Defect formation energy, maximum shift of a host atom and outward shift of the neighbours of point defects in crystals that contain selenium from calculation

Using VASP, we computed the defect formation energy, maximum shift of a host atom and outward shift of the neighbours of 20 point defects in crystals that contain selenium at the PBE+D3(BJ) level. The results are listed in the table.

```
crystal	crystal structure	defect	defect formation energy (eV)	max. shift of a host atom (Å)	mean outward shift of neighbours (Å)
Hf2Te3Se	P3m1	Te vacancy (site 3 of 3), cell of 23 atoms	1.315	1.48	0.348
ZrPtTeSe3	P3m1	Pt vacancy, cell of 23 atoms	2.729	0.75	-0.175
SeS	P2	S vacancy (next to 2 Se), cell of 23 atoms	1.163	0.43	-0.416
BiSb3Te3Se3	Cm	Se vacancy (next to 2 Bi and 4 Sb), cell of 29 atoms	2.028	0.36	-0.117
Mo2TeSe3	P3m1	Se-on-Mo antisite (next to 6 Se), cell of 24 atoms	4.695	0.22	0.097
Bi2Sb2Te3Se3	C2/m	Te-on-Bi antisite, cell of 30 atoms	1.315	0.20	-0.022
Mo2Se3S	P3m1	Se-on-Mo antisite (next to 3 S and 3 Se), cell of 24 atoms	5.427	0.19	0.088
NbW3Se8	Pmm2	Se vacancy (site 4 of 4), cell of 23 atoms	2.720	0.15	-0.113
PtSe2	CdI2 type	Se-on-Pt antisite, cell of 27 atoms	2.202	0.14	0.137
NbWSe2S2	P3m1	Nb vacancy, cell of 23 atoms	4.692	0.14	0.020
W2Se3S	Pmn2_1	Se vacancy (site 3 of 3), cell of 23 atoms	3.010	0.13	-0.080
Ta2Se3S	P3m1	S vacancy, cell of 23 atoms	3.564	0.10	-0.070
Hf2TeSe2S	P3m1	S-on-Te antisite, cell of 24 atoms	-1.244	0.10	-0.094
Pt3Se4S2	P-3m1	S-on-Se antisite (site 2 of 2), cell of 36 atoms	-0.141	0.07	-0.032
HfSnSe4	P-3m1	Se vacancy (next to 3 Hf), cell of 23 atoms	3.818	0.07	0.069
HfSnSe3S	P3m1	Se-on-Sn antisite, cell of 24 atoms	1.777	0.04	-0.019
W4Se3S5	Cm	Se-on-S antisite (site 5 of 5), cell of 24 atoms	0.648	0.04	0.023
Mo4Te2Se5S	Pm	Se-on-Te antisite (site 2 of 2), cell of 24 atoms	-0.762	0.03	-0.030
TaNbW2Se8	Pmm2	Nb-on-W antisite (site 1 of 2), cell of 24 atoms	-0.909	0.03	0.029
TiWMo2Se8	P-6m2	Ti-on-Mo antisite, cell of 36 atoms	-0.413	0.02	0.008
```

Values of the outward shift of the neighbours span the interval between −0.416 Å, found for the S vacancy in SeS, and 0.348 Å, found for the Te vacancy in Hf2Te3Se. Within this set, the defect formation energy and the outward shift of the neighbours show no clear relation to each other.